Listed below are the calculated band gap, density and mean nearest-neighbour distance of 6 crystals that contain bromine. The calculations were done with PBE+rVV10L in VASP. No calculation is needed for the mean atomic mass, which follows from the formula.

```
crystal            band gap (eV)  mean atomic mass (u)  density (g/cm³)  mean nearest-neighbour distance (Å)
ZrCdBr2O2 (P4mm)           1.368                 65.91            5.580                               2.4470
Zn2AsBr (R3m)              0.000                 71.40            4.571                               2.4596
SrZrBr2O2 (P4mm)           2.112                 61.77            4.910                               2.5033
ZrPbBr2O2 (P4mm)           1.835                 81.70            6.480                               2.5089
MgBr2 (CdI2 type)          4.264                 61.37            3.713                               2.6866
Zn2BiBr (R3m)              0.000                104.91            5.544                               2.7018
```

Looking down the table, one sees that the mean atomic mass mostly runs opposite to the band gap: crystals with a larger band gap usually have a lower mean atomic mass. ZrPbBr2O2 is an exception to this trend: its band gap is larger than that of ZrCdBr2O2 (1.835 eV against 1.368 eV), yet its mean atomic mass is higher (81.70 u against 65.91 u).